The table lists the densities of 10 crystals of space group P6/mmm that contain carbon, calculated with PBEsol in GPAW. Unlike the other columns, the mean atomic mass needs no calculation beyond the formula.

```
crystal	mean atomic mass (u)	density (g/cm³)
BaC2	53.78	7.29
AuC6	38.43	5.19
ScC2	22.99	4.69
CuC6	19.37	3.68
AgC6	25.71	3.19
CsC8	25.44	3.04
CdAgC12	26.03	3.03
MgCdC12	20.06	2.82
LiCdC12	18.82	2.59
NaCdC12	19.97	2.59
```

As a rule, a higher density goes with a higher mean atomic mass, though not in every case. ScC2 goes against this: its density is higher than that of CdAgC12 (4.69 g/cm³ against 3.03 g/cm³), yet its mean atomic mass is lower (22.99 u against 26.03 u). Although the atoms of CdAgC12 are heavier, it is less dense than ScC2, since each atom occupies more volume, 14.252 Å³ against 8.141 Å³. The trend fails for CuC6 and CsC8 as well: although CuC6 has the higher density of the two (3.68 g/cm³, compared with 3.04 g/cm³ for CsC8), its mean atomic mass of 19.37 u is lower than the 25.44 u of CsC8. CsC8 is less dense than CuC6 although its atoms are heavier. The reason is that they take up more room: 13.917 Å³ against 8.731 Å³ per atom.